Using PBEsol in VASP 6.6.1, I worked out the surface energy and work function for 12 films with (110) faces, and these calculated values make up the table below.

```
crystal	crystal structure	film	surface energy (J/m²)	work function (eV)
KIn3(110)	Fm-3m	8.0 Å	0.277	2.959
In2Ge(110)	antifluorite	7.2 Å	0.480	4.167
Ge3Sn4(110)	C2/m	8.0 Å	0.485	4.216
Li3Cd(110)	Fm-3m	9.3 Å	0.656	3.324
Sn(110)	I4_1/amd	16.5 Å	0.662	4.341
AlIr(110)	CsCl type	16.9 Å	2.017	5.092
MnAl(110)	P4/mmm	11.6 Å	2.182	4.632
Ti2AlMo(110)	Heusler	11.1 Å	2.271	4.463
CuIr(110)	P4/mmm	3.8 Å	2.567	5.336
TiVSi4(110)	F222	6.0 Å	2.656	4.256
WMoSi4(110)	Cmme	5.9 Å	2.746	4.914
Rh(110)	fcc	13.4 Å	2.844	4.780
```

Rh(110) comes out with the highest surface energy in the table, 2.844 J/m², whilst KIn3(110) has the lowest surface energy, 0.277 J/m². On the whole, crystals with a larger work function also have a higher surface energy, although the pattern is not perfect. AlIr(110) goes against this. Its work function is larger than that of TiVSi4(110) (5.092 eV against 4.256 eV), yet its surface energy is lower (2.017 J/m² against 2.656 J/m²). Ge3Sn4(110) (work function 4.216 eV) and TiVSi4(110) (work function 4.256 eV) are nearly identical in work function but not in surface energy, which is 0.485 J/m² and 2.656 J/m² respectively.